## The defect formation energy, outward shift of the neighbours and maximum shift of a host atom of rubidium vacancies

Each of the 16 rubidium vacancies below appears with its defect formation energy, outward shift of the neighbours and maximum shift of a host atom. The values come from calculations with r2SCAN in VASP 6.6.1.

| crystal | crystal structure | defect | defect formation energy (eV) | mean outward shift of neighbours (Å) | max. shift of a host atom (Å) |
|---|---|---|---|---|---|
| Rb2WCl6 | Fm-3m | Rb vacancy, cell of 35 atoms | 3.1 | 0.0 | 0.044 |
| Rb | hcp | Rb vacancy, cell of 35 atoms | 0.3 | -0.1 | 0.055 |
| RbNiCl3 | P6_3/mmc | Rb vacancy, cell of 29 atoms | 5.1 | 0.0 | 0.066 |
| RbVBr3 | P6_3/mmc | Rb vacancy, cell of 29 atoms | 2.7 | 0.0 | 0.074 |
| CsRbPdCl6 | F-43m | Rb vacancy, cell of 35 atoms | 6.1 | 0.1 | 0.080 |
| RbZn4As3 | P4/mmm | Rb vacancy, cell of 31 atoms | 2.3 | 0.0 | 0.081 |
| RbNbO3 | Amm2 | Rb vacancy, cell of 29 atoms | 4.9 | 0.0 | 0.089 |
| Rb3TaO8 | I-42m | Rb vacancy (12-fold site), cell of 23 atoms | 4.5 | 0.1 | 0.116 |
| RbMgBO3 | P6_3/mmc | Rb vacancy, cell of 35 atoms | 3.5 | -0.1 | 0.136 |
| Rb2Sn2O3 | R-3m | Rb vacancy (site 2 of 2), cell of 27 atoms | 2.9 | 0.2 | 0.156 |
| Rb3NbO8 | I-42m | Rb vacancy (8-fold site), cell of 23 atoms | 4.4 | 0.0 | 0.183 |
| CsRbKCrF6 | F-43m | Rb vacancy, cell of 39 atoms | 4.5 | 0.2 | 0.188 |
| RbH | rock salt | Rb vacancy, cell of 31 atoms | 2.7 | 0.2 | 0.209 |
| Rb4TeS | R-3m | Rb vacancy (4-fold site), cell of 23 atoms | 3.0 | 0.1 | 0.260 |
| CsRbH2 | P4/mmm | Rb vacancy, cell of 31 atoms | 2.5 | 0.2 | 0.396 |
| CsRbICl | P4mm | Rb vacancy, cell of 31 atoms | 4.7 | 0.1 | 0.753 |

On the whole, the maximum shift of a host atom grows with the outward shift of the neighbours: where the outward shift of the neighbours is larger, the maximum shift of a host atom is mostly larger too. The Rb vacancy in CsRbPdCl6 and the Rb vacancy in Rb3NbO8 run against this trend: the Rb vacancy in CsRbPdCl6 has the larger outward shift of the neighbours (0.1 Å against 0.0 Å), yet its maximum shift of a host atom is smaller, 0.080 Å against 0.183 Å. The defect energies refer to neutral defects, with atoms exchanged with the pure elements.